The table below lists the estimated Vickers hardness, elastic constant C12 and elastic constant C11 of 7 crystals that contain aluminium. I calculated all values with revPBE+D3(BJ) in CP2K.

```
crystal   structure  estimated Vickers hardness (GPa)  C12 (GPa)  C11 (GPa)
AlIn2Sb3       P3m1                              3.45      32.45         83
AlIn2As3       P3m1                              4.51      41.98        108
AlSb       wurtzite                              4.59      40.43        103
Al3As2P        P3m1                              6.81      51.98        151
AlBSb2        P-4m2                              6.96      22.21        144
Al2AsP          R3m                              6.97      53.79        156
AlN        wurtzite                             19.04     137.86        393
```

If I sort the table by estimated Vickers hardness, AlN comes out on top at 19.04 GPa and AlIn2Sb3 at the bottom at 3.45 GPa. Crystals with a higher estimated Vickers hardness mostly turn out to have a higher elastic constant C11 as well. AlSb and AlIn2As3 break the pattern. With 4.59 GPa, AlSb has the higher estimated Vickers hardness (against 4.51 GPa for AlIn2As3), while its elastic constant C11 of 103 GPa is lower than the 108 GPa of AlIn2As3.